We calculated the net spin moment per atom and band gap of 8 crystals of three elements at the PBEsol+U level with VASP 6.6.1. The values are listed in the table below. The atomic positions and cell parameters used were those obtained from a previous PBEsol relaxation. The mean atomic mass is fixed by the chemical formula and is therefore not a result of the calculations.

```
crystal	net moment per atom (μB)	band gap (eV)	mean atomic mass (u)
MnZnSe2 (Cm)	0.000	1.568	69.56
Nd2MnO4 (I4/mmm)	1.336	0.000	58.20
MnZnS2 (Cm)	0.000	2.235	46.11
CuIrF8 (Imm2)	0.236	0.000	40.77
Fe2PS5 (Imma)	0.028	0.000	37.87
NbVO4 (Cmmm)	0.311	0.000	34.64
KFeF3 (cubic perovskite)	0.800	0.000	30.39
TiVO4 (Pmc2_1)	0.167	1.042	27.13
```

The net spin moment per atom and the band gap are inversely correlated in this set: a larger net spin moment per atom is mostly accompanied by a smaller band gap. The trend does not hold for TiVO4 and Fe2PS5. The net spin moment per atom is larger for TiVO4 (0.167 μB) than for Fe2PS5 (0.028 μB), but the band gap of TiVO4, 1.042 eV, is larger than the 0.000 eV of Fe2PS5.